Calculated values of effective hole mass, density, effective electron mass and mean nearest-neighbour distance across crystals that contain tin

For 14 crystals that contain tin, we calculated the effective hole mass, density, effective electron mass and mean nearest-neighbour distance with HSE06, using VASP 6.6.1, and the results are collected in the table below. The calculations do not establish that every crystal listed here can be made, and a few of them exist only on paper.

```
crystal,structure,hole mass (mₑ),density (g/cm³),electron mass (mₑ),mean nearest-neighbour distance (Å)
Si5SnN8,Pm,1.136,3.91,0.51,1.7450
Zn2SiSnP4,I-4,0.266,4.00,0.45,2.3221
SiSn3O8,P3m1,2.948,2.83,0.40,1.7759
SnS2,I-42d,0.764,3.41,0.40,2.4009
Ca2SnO4,I4/mmm,1.261,4.54,0.36,2.0641
Be2GeSnP4,I-4,0.255,3.74,0.35,2.2331
SnSeS,I2_12_12_1,0.666,4.01,0.34,2.4502
ZrSn3O8,Immm,1.571,6.49,0.30,2.0649
SiSnPb2P4,I-4,0.433,5.73,0.28,2.4497
Be2SiSnSb3As,P1,0.170,5.11,0.26,2.3951
Cu2HgSnSeS3,Cm,0.272,5.77,0.10,2.3878
Cu2HgSnSe2S2,Fmm2,0.852,5.98,0.09,2.4106
Ca3SnSe4,Pm-3m,0.033,4.33,0.07,2.9840
ZnSnAs2,I-42d,0.099,5.45,0.04,2.5163
```

There is a broad tendency for the density to be lower in crystals whose effective electron mass is larger. The trend does not hold for ZrSn3O8 and Ca3SnSe4. Although the effective electron mass of ZrSn3O8, 0.30 mₑ, is larger than that of Ca3SnSe4, 0.07 mₑ, its density is higher, at 6.49 g/cm³ against 4.33 g/cm³. The density ranges from 2.83 g/cm³ for SiSn3O8 up to 6.49 g/cm³ for ZrSn3O8.